# Calculated ionisation energy, electron affinity and minimum direct gap: films with (010) faces

The table below collects the ionisation energy, electron affinity and minimum direct gap for 13 films with (010) faces, computed with LAK in VASP. Just so it's clear where the structures come from, they had been relaxed with PBEsol beforehand, not with the method used for these values.

| crystal | crystal structure | film | ionisation energy (eV) | electron affinity (eV) | minimum direct gap (eV) |
|---|---|---|---|---|---|
| Al2GaInSb4(010) | Cm | 4.4 Å | 5.073 | 3.59 | 1.751 |
| ZnGeN2(010) | Pna2_1 | 9.6 Å | 6.239 | 4.10 | 2.163 |
| PbF2(010) | Pnma | 5.8 Å | 6.387 | 1.52 | 4.870 |
| ZrTiO4(010) | P2/c | 10.2 Å | 8.411 | 4.66 | 3.868 |
| Ga3In2As3P2(010) | Imm2 | 8.1 Å | 5.189 | 3.93 | 1.496 |
| Ta2O5(010) | Cmmm | 13.0 Å | 5.893 | 4.36 | 2.595 |
| Al2GaInP4(010) | Cm | 9.8 Å | 5.902 | 4.26 | 1.841 |
| SiGeO4(010) | Cmmm | 12.3 Å | 8.164 | 5.19 | 3.026 |
| Nb2O5(010) | Pmmn | 19.3 Å | 6.074 | 4.51 | 2.192 |
| AgPS3(010) | C2/m | 13.5 Å | 5.675 | 3.87 | 2.000 |
| ZrHfO4(010) | Pmmn | 7.1 Å | 6.164 | 2.09 | 4.137 |
| MgZn2CdTe4(010) | Cm | 6.6 Å | 5.496 | 3.39 | 2.312 |
| Zn3HgS4(010) | Cm | 7.7 Å | 6.381 | 3.74 | 2.640 |

On the whole, minimum direct gap and ionisation energy go up together, in the sense that crystals whose minimum direct gap is larger mostly have a higher ionisation energy. Take Ta2O5(010) and ZnGeN2(010), though. The minimum direct gap of Ta2O5(010) is larger, 2.595 eV to 2.163 eV, but its ionisation energy, at 5.893 eV, is lower than the 6.239 eV of ZnGeN2(010).